Here we report the defect formation energy and maximum shift of a host atom for 6 point defects in crystals that contain molybdenum, all calculated with LDA using CP2K.

```
crystal	crystal structure	defect	defect formation energy (eV)	max. shift of a host atom (Å)
Mo4Te4Se3S	Pm	Se vacancy (site 3 of 3), cell of 23 atoms	3.5	0.07
MoSeS	P-6m2	H interstitial, cell of 25 atoms	0.7	0.06
Mo4Te3Se2S3	Cm	Mo vacancy (next to 2 S, 2 Se and 2 Te), cell of 23 atoms	4.6	0.41
MoTeSe	P-6m2	Mo-on-Te antisite, cell of 24 atoms	4.0	0.14
MoO3	ReO3 type	Cu interstitial, cell of 33 atoms	0.0	0.05
MoSnS4	P-6m2	S-on-Sn antisite, +2.4% biaxial strain in the (0001) plane, cell of 24 atoms	2.2	0.05
```

The mean maximum shift of a host atom is 0.21 Å among the 3 crystals that contain tellurium and 0.05 Å among the others. As a rule, though not without exceptions, the maximum shift of a host atom is larger where the defect formation energy is higher. The tendency does not hold for the S-on-Sn antisite in MoSnS4 and the H interstitial in MoSeS. Although the S-on-Sn antisite in MoSnS4 has a higher defect formation energy (2.2 eV, against 0.7 eV for the H interstitial in MoSeS), its maximum shift of a host atom of 0.05 Å is smaller than the 0.06 Å of the H interstitial in MoSeS. Defect energies here refer to neutral defects, with atoms exchanged with the pure elements.